**Table of change in volume per atom and maximum gap near the Fermi level for point defects in crystals that contain hydrogen**

For 15 point defects in crystals that contain hydrogen, I calculated the change in volume per atom and maximum gap near the Fermi level with PBE in VASP, and the results are in the table below.

| crystal | crystal structure | defect | change in volume (%) | max. gap near the Fermi level (eV) |
|---|---|---|---|---|
| K2PH4N | Pm | Rb-doped, cell of 32 atoms | 1.956 | 2.01 |
| NaH | I4/mmm | Cd-doped, +1% biaxial strain in the (001) plane, cell of 32 atoms | 0.071 | 2.11 |
| MgH2SeO5 | C2/c | Te-doped, cell of 36 atoms | 2.552 | 2.89 |
| CsAlH4 | Pnma | Ge-doped, cell of 24 atoms | -0.786 | 3.11 |
| ZnSiH6 | Imma | O-doped, cell of 32 atoms | 0.011 | 1.59 |
| KVH3 | cubic perovskite | Mo-doped, cell of 40 atoms | 0.175 | 1.11 |
| InHF2 | P4/mmm | 25% O | 1.511 | 0.45 |
| Ba3Na2SrLi2H12 | P-4m2 | Hg-doped, cell of 40 atoms | 3.842 | 1.62 |
| Na5H7Se4O18 | P-1 | Te-doped, cell of 34 atoms | 2.217 | 2.51 |
| Sr2H3I | P-3m1 | Te-doped, cell of 24 atoms | -0.572 | 2.19 |
| H4NF | P6_3mc | 12.5% O | 1.672 | 5.75 |
| LiH | rock salt | Mn-doped, cell of 54 atoms | -1.617 | 1.94 |
| BaAlSiH | P3m1 | Zn-doped, +0.5% biaxial strain in the (0001) plane, cell of 36 atoms | -0.286 | 0.72 |
| Li4ZnH3N3 | Imm2 | Ga-doped, cell of 44 atoms | 2.898 | 1.74 |
| MgAs2H4O8 | P-1 | P-doped, cell of 30 atoms | -2.134 | 3.57 |

Between the change in volume per atom and the maximum gap near the Fermi level there is no clear connection in these results. In terms of change in volume per atom, the range runs from -2.134 % for P-doped MgAs2H4O8 up to 3.842 % for Hg-doped Ba3Na2SrLi2H12. The 3 crystals that contain nitrogen have a mean change in volume per atom of 2.175 %, and the others one of 0.415 %.